Computed data for point defects in crystals that contain germanium: maximum shift of a host atom, outward shift of the neighbours and defect formation energy

Listed below are the maximum shift of a host atom, outward shift of the neighbours and defect formation energy of 14 point defects in crystals that contain germanium. All values were calculated with MACE-MPA-0 in MACE.

```
crystal     crystal structure                                                defect  max. shift of a host atom (Å)  mean outward shift of neighbours (Å)  defect formation energy (eV)
Si5Ge4Sn                 Imm2                   Si-on-Sn antisite, cell of 50 atoms                           0.20                                  -0.2                          -0.2
CaLaCu4Ge4               C2/m            Cu vacancy (site 2 of 2), cell of 29 atoms                           0.13                                  -0.1                           0.7
Si3Ge3Sn2                  Pm  Ge vacancy (next to 2 Ge and 2 Si), cell of 31 atoms                           2.31                                  -0.6                           0.8
HfGe5N8                   I-4   N vacancy (next to 2 Ge and 1 Hf), cell of 27 atoms                           0.35                                  -0.2                           1.2
Ge3Sn                    Fmm2                          Sn vacancy, cell of 31 atoms                           0.54                                  -0.3                           1.5
SiGe3                      Cm            Ge vacancy (site 1 of 9), cell of 35 atoms                           0.48                                  -0.4                           1.9
SiGe7                    Amm2            Ge vacancy (site 2 of 5), cell of 31 atoms                           0.47                                  -0.3                           1.9
Si8Ge3Sn                   Cm            Si vacancy (site 4 of 8), cell of 23 atoms                           0.31                                  -0.2                           2.3
Si2Ge                      Cm            Si vacancy (site 2 of 8), cell of 35 atoms                           0.45                                  -0.2                           2.6
ZrGeTe4                Cmc2_1                   Ge-on-Zr antisite, cell of 36 atoms                           0.24                                   0.1                           3.3
RhGe                    P2_13                   Ge-on-Rh antisite, cell of 32 atoms                           0.23                                   0.1                           3.8
GeSn3O8                  Pmmm             O vacancy (site 1 of 4), cell of 23 atoms                           0.21                                   0.0                           4.3
SiGeSn2O8                Cmmm   O vacancy (next to 1 Ge and 2 Sn), cell of 23 atoms                           0.17                                  -0.1                           4.4
Si9Ge3N16                  P1           N vacancy (site 14 of 16), cell of 27 atoms                           0.10                                  -0.1                           4.7
```

Of all entries, the Ge vacancy in Si3Ge3Sn2 has the largest maximum shift of a host atom and the N vacancy in Si9Ge3N16 the smallest maximum shift of a host atom, with 2.31 Å and 0.10 Å. Where the maximum shift of a host atom is larger, the outward shift of the neighbours is mostly smaller. The Ge-on-Zr antisite in ZrGeTe4 runs against this tendency: its maximum shift of a host atom is larger than that of the Cu vacancy in CaLaCu4Ge4 (0.24 Å vs. 0.13 Å), but its outward shift of the neighbours is larger (0.1 Å vs. -0.1 Å). The defects are neutral, and their energies refer to atoms exchanged with the pure elements.